# Comparison of density and volume per atom across crystals of three elements

The table below lists the density and volume per atom of 10 crystals of three elements, as calculated with MS2 in VASP. No calculation is needed for the mean atomic mass, which is determined by the formula of each crystal.

| crystal | mean atomic mass (u) | density (g/cm³) | volume per atom (Å³) |
|---|---|---|---|
| Co5CuSn6 (P-3m1) | 89.21 | 8.897 | 16.650 |
| Al3Ni2Pt (P4/mmm) | 65.57 | 8.685 | 12.537 |
| HgCdSe2 (P-4m2) | 117.74 | 6.746 | 28.980 |
| SrAs2O6 (P-31m) | 37.05 | 4.869 | 12.636 |
| Zr2CN (P4/mmm) | 52.12 | 6.938 | 12.474 |
| LuYO3 (P3m1) | 62.37 | 8.074 | 12.828 |
| SiGe2Pb (P-4m2) | 95.14 | 6.114 | 25.838 |
| In7BAs8 (Pmm2) | 88.37 | 5.597 | 26.217 |
| CoNi3Si8 (Cmmm) | 38.31 | 4.982 | 12.768 |
| TaNb3Bi4 (Pmm2) | 161.95 | 11.997 | 22.416 |

Of the crystals listed, HgCdSe2 has the largest volume per atom (28.980 Å³), while Zr2CN has the smallest volume per atom (12.474 Å³). As a rule, though not without exceptions, the volume per atom is larger for those crystals whose mean atomic mass is higher. If Al3Ni2Pt is compared with CoNi3Si8, the tendency is seen to be reversed. The mean atomic mass of Al3Ni2Pt (65.57 u) is higher than that of CoNi3Si8 (38.31 u), whereas its volume per atom (12.537 Å³) is smaller than that of CoNi3Si8 (12.768 Å³). Another case of this kind is found when Zr2CN is compared with SrAs2O6. The higher mean atomic mass belongs to Zr2CN (52.12 u versus 37.05 u), but a volume per atom of 12.474 Å³ is obtained for it, which is smaller than the 12.636 Å³ of SrAs2O6. If Co5CuSn6 is compared with In7BAs8, the values of mean atomic mass, 89.21 u and 88.37 u, are seen to be close, while those of volume per atom, 16.650 Å³ and 26.217 Å³, are not.